Ionisation energy, minimum direct gap and electron affinity of films that contain antimony

The table below lists the ionisation energy, minimum direct gap and electron affinity of 11 films that contain antimony, all calculated with PW91 in SIESTA. Structural relaxation had been carried out earlier with PBEsol, and the relaxed structures were used as given.

```
crystal            crystal structure                    film  ionisation energy (eV)  minimum direct gap (eV)  electron affinity (eV)
Si4SbN3O2(110)                     –  9 Å, Sb at the surface                     4.8                    1.750                    4.14
ZnSnSbAs(11-20)                  R3m                   4.3 Å                     4.9                    1.011                    4.14
In3SbAs2(100)                  I-4m2                   4.4 Å                     4.8                    1.197                    3.60
In2SbP(11-20)                   P3m1                   8.7 Å                     4.9                    1.213                    3.66
GaIn4Sb5(100)                   Imm2                   6.8 Å                     4.5                    0.364                    4.30
Al3Ga2Sb5(100)                    C2                   9.7 Å                     4.5                    0.545                    3.95
Rb3Sb(0001)                 P6_3/mmc                   5.6 Å                     1.2                    0.825                    0.54
Ga3SbAs2(100)                     C2                  18.5 Å                     4.6                    0.686                    3.94
GaIn2SbAs2(11-20)               P3m1                   4.3 Å                     5.0                    1.673                    3.52
K3SbS4(001)                    I-43m                   7.7 Å                     5.6                    2.304                    3.26
Li2NbSbO6(010)                  Amm2                  10.0 Å                     7.5                    1.246                    6.23
```

- K3SbS4(001) gave the largest minimum direct gap of all the crystals listed (2.304 eV), and GaIn4Sb5(100) gave the smallest minimum direct gap (0.364 eV).
- On the whole, the ionisation energy was higher where the minimum direct gap was larger, although the tendency was not strict.
- Against this tendency, Si4SbN3O2(110) had a larger minimum direct gap than ZnSnSbAs(11-20) (1.750 eV against 1.011 eV) but an ionisation energy that was lower (4.8 eV against 4.9 eV).
- The 4 crystals that contain gallium had a mean minimum direct gap of 0.817 eV, against 1.364 eV for the remaining crystals.